### Density and mean nearest-neighbour distance for a set of crystals that contain indium

Below are the calculated density and mean nearest-neighbour distance of 19 crystals that contain indium. All values were obtained with HSE06 in the unnamed plane-wave code.

| crystal | structure | density (g/cm³) | mean nearest-neighbour distance (Å) |
|---|---|---|---|
| InBi | P4/nmm | 8.8 | 3.102 |
| InSb | zinc blende | 5.6 | 2.835 |
| InCl | Cmcm | 4.0 | 2.823 |
| InCuSn | half-Heusler | 7.6 | 2.768 |
| InCu4Sn2Sb | I4/mmm | 7.6 | 2.701 |
| In2Ni | P4/mmm | 8.2 | 2.670 |
| GaInP2 | P4/mmm | 5.4 | 2.655 |
| Al5GaIn2Sb4As4 | P1 | 4.5 | 2.540 |
| GaInAg2TeSe3 | P1 | 5.7 | 2.538 |
| Zn3In3As2PTe3 | Cm | 5.4 | 2.516 |
| InCoAgSe3 | Cm | 5.5 | 2.498 |
| In2Cu2SeS3 | C2 | 4.9 | 2.390 |
| InBi2BrO4 | P4/mmm | 8.3 | 2.381 |
| Ga3InBAs5 | R3m | 5.3 | 2.365 |
| GaInCu2S4 | I-4 | 4.5 | 2.330 |
| In4C3 | R-3m | 7.0 | 2.225 |
| In4CN2O | I-42m | 6.7 | 2.163 |
| BaCaInRuO6 | F-43m | 6.2 | 2.132 |
| Al2GaInCu4O8 | C2/m | 5.8 | 1.885 |

Of the crystals listed, InBi has the highest density (8.8 g/cm³) and InCl the lowest density (4.0 g/cm³). In these data, the density gives no clear indication of the mean nearest-neighbour distance. Crystals that contain gallium, 6 in number, average a density of 5.2 g/cm³. The rest average 6.6 g/cm³.